# Screening of crystals that contain yttrium by elastic constant C12 and volume per atom

This table brings together the elastic constant C12 and volume per atom of 15 crystals that contain yttrium. The numbers come from calculations with PET-OMat-S+D3(BJ) in UPET.

```
crystal,structure,C12 (GPa),volume per atom (Å³)
Y2SeS2,P-3m1,27.6,32.1
Cs2NaYCl6,Fm-3m,10.0,30.8
YAgTeSe,R3m,44.4,25.5
Y2MgS4,spinel,56.0,24.1
YScN2,R3m,99.6,16.1
LiYNCl,R3m,65.3,15.8
YGaN2,P-4m2,58.5,14.6
Y2InN3,P-3m1,102.1,13.8
YScGa2N4,I-4,116.5,13.7
YInN2,I4_1/amd,80.7,13.6
Y2O3,P-3m1,144.7,13.5
Y2ScInN4,R3m,99.5,13.1
YScN2,I4_1/amd,79.1,12.9
YSc2AlN4,P4/mmm,69.4,11.5
YScAlN3,P3m1,134.6,11.2
```

Sorting the table by volume per atom shows that the elastic constant C12 mostly goes the other way, so a larger volume per atom tends to go with a lower elastic constant C12. An exception to this trend shows up with Y2InN3 and YSc2AlN4. Although Y2InN3 has the larger volume per atom of the two (13.8 Å³ against 11.5 Å³), its elastic constant C12 is higher, at 102.1 GPa against 69.4 GPa. Y2O3 stands out with the highest elastic constant C12 in the table (144.7 GPa), and Cs2NaYCl6 has the lowest elastic constant C12 (10.0 GPa).